## Calculated formation energy and mean nearest-neighbour distance for crystals of space group Fmm2

Listed are 13 crystals of space group Fmm2 with their formation energy and mean nearest-neighbour distance, as calculated with PET-OMat-S in UPET.

```
crystal      formation energy (eV/atom)  mean nearest-neighbour distance (Å)
Cs2SnI3Cl3                       −1.372                                 2.97
TiTaNbAl9                        −0.381                                 2.71
In8AsP7                          −0.230                                 2.58
PtRu7                             0.019                                 2.66
FeAg2SnS4                        −0.254                                 2.38
Zn2Cd2TeSe3                      −0.597                                 2.57
NbWMo                            −0.051                                 2.74
Al2B2PN3                         −0.567                                 1.75
Cu2GeP2Cl2                       −0.198                                 2.32
Cr2Fe2Ni                          0.042                                 2.44
Ti3Co2Mo                         −0.230                                 2.51
Tl4Se3S                          −0.268                                 2.87
TiAlW                            −0.176                                 2.70
```

The formation energy is highest for Cr2Fe2Ni, at 0.042 eV/atom, and lowest for Cs2SnI3Cl3, at −1.372 eV/atom. The mean nearest-neighbour distance and the formation energy show no clear relation in this table.